**Density of states near the Fermi level and Fermi velocity of crystals of space group Pmm2: calculated values**

For 11 crystals of space group Pmm2, the density of states near the Fermi level and Fermi velocity were calculated with r2SCAN using VASP 6.6.1, and the values are given below. The crystal structures had been relaxed with PBE before these calculations were made. The mean atomic mass in the table is not a result of the calculations but follows from the formula.

```
crystal  mean atomic mass (u)  DOS within 0.2 eV of the Fermi level (states/eV per atom)  mean Fermi velocity (×10⁵ m/s)
Co2NiAg                    71                                                        0.9                            2.96
FeCoNi2                    58                                                        0.9                            2.97
Co2NiCu                    60                                                        0.9                            3.00
TiWCN                      64                                                        0.6                            2.56
TaGeSnC                    96                                                        0.5                            5.00
TiSiSnC                    52                                                        0.4                            3.78
Ni2SiGe                    55                                                        0.3                            6.06
TlCdAg2                   133                                                        0.3                           10.51
Ag3Sb                     111                                                        0.3                            9.36
MgCuPBr                    50                                                        0.3                            4.31
AlBSbP                     48                                                        0.2                            5.35
```

Of all entries, TlCdAg2 has the highest Fermi velocity, at 10.51 ×10⁵ m/s, while TiWCN has the lowest, at 2.56 ×10⁵ m/s. Where the density of states near the Fermi level is higher, the Fermi velocity is mostly lower. One exception is given by TlCdAg2, whose density of states near the Fermi level (0.3 states/eV per atom) is higher than that of AlBSbP (0.2 states/eV per atom) while its Fermi velocity (10.51 ×10⁵ m/s) is higher than that of AlBSbP (5.35 ×10⁵ m/s). A further exception is found for FeCoNi2 and TiWCN: the density of states near the Fermi level of FeCoNi2 is higher (0.9 states/eV per atom against 0.6 states/eV per atom), yet its Fermi velocity is higher (2.97 ×10⁵ m/s against 2.56 ×10⁵ m/s). For the 3 entries that contain silver, the mean Fermi velocity comes to 7.61 ×10⁵ m/s. The other entries give a mean of 4.13 ×10⁵ m/s.